For 12 crystals that contain nickel, the volume per atom and density of states near the Fermi level given below were obtained from r2SCAN+SOC calculations carried out in the unnamed plane-wave code. The mean atomic mass is included for reference. It is derived from the formula rather than from the calculations.

\begin{tabular}{lrrrr}
\hline
crystal & structure & volume per atom (Å³) & DOS within 0.2 eV of the Fermi level (states/eV per atom) & mean atomic mass (u) \\
\hline
BaNiIr2 & R3m & 22.57 & 1.0 & 145.12 \\
In2Ni3Sn & P6/mmm & 16.97 & 0.5 & 87.40 \\
BaZn2Ni & R3m & 22.48 & 0.6 & 81.70 \\
BaNiCu2 & R3m & 20.50 & 0.5 & 80.78 \\
Zr2Ni & I4/mcm & 18.30 & 0.9 & 80.38 \\
NiPtSi2 & Pmc2\_1 & 13.44 & 0.2 & 77.49 \\
NiGe & Pnma & 13.29 & 0.3 & 65.66 \\
Ti2NiMo & P4/mmm & 14.57 & 0.9 & 62.59 \\
Ni3Ge & P6\_3/mmc & 11.03 & 0.6 & 62.18 \\
Ti2Ni & I4/mcm & 14.70 & 1.4 & 51.48 \\
Ni3Si & P6\_3/mmc & 10.42 & 0.6 & 51.04 \\
NiPdO2 & R-3m & 10.57 & 0.6 & 49.28 \\
\hline
\end{tabular}

Volume per atom and mean atomic mass are positively correlated in this set: crystals whose volume per atom is larger mostly have a higher mean atomic mass. Compared with NiGe, Ti2Ni combines a larger volume per atom (14.70 Å³ versus 13.29 Å³) with a lower mean atomic mass (51.48 u versus 65.66 u), contrary to the tendency stated above. No crystal in the table exceeds the volume per atom of BaNiIr2 (22.57 Å³), and none falls below that of Ni3Si (10.42 Å³). For the crystals that contain barium, 3 in number, the volume per atom averages 21.85 Å³. The others average 13.70 Å³. A similar volume per atom does not imply a similar mean atomic mass: BaNiIr2 and BaZn2Ni agree closely in volume per atom (22.57 Å³ and 22.48 Å³), yet their mean atomic masses are 145.12 u and 81.70 u.